For 13 crystals of space group P4mm, degrees of spin polarisation near the Fermi level were computed at the PBE level using GPAW and are summarized in the table. Structural relaxation was performed with PBEsol before the property calculations. The mean atomic mass column is obtained from composition alone, not from the calculations.

| crystal | degree of spin polarisation (%) | mean atomic mass (u) |
|---|---|---|
| MnFeCo3Pt3 | 6 | 109.1 |
| Co3Ni3Ru2 | 6 | 69.4 |
| Mn2Au2SbAs | 11 | 116.7 |
| Mn3Ir3Sn2 | 13 | 122.4 |
| Mn3Se2 | 29 | 64.6 |
| MgFeCuMo | 32 | 59.9 |
| Fe3PdPt | 32 | 93.8 |
| Fe3NiPt | 40 | 84.3 |
| FeCu2MoSb2 | 47 | 87.1 |
| Co3Ni3Pt2 | 59 | 92.9 |
| BaYMnCuO5 | 69 | 47.2 |
| Zn2Fe3Co3C2 | 69 | 49.9 |
| BaYCrCuO5 | 78 | 46.9 |

A higher mean atomic mass is mostly accompanied by a lower degree of spin polarisation near the Fermi level. For Fe3PdPt and Co3Ni3Ru2 the trend does not hold: Fe3PdPt has the higher mean atomic mass (93.8 u, 69.4 u for Co3Ni3Ru2), and its degree of spin polarisation near the Fermi level of 32 % is higher than the 6 % of Co3Ni3Ru2. Mean degree of spin polarisation near the Fermi level: 56 % for the 4 crystals that contain copper, 29 % for the rest.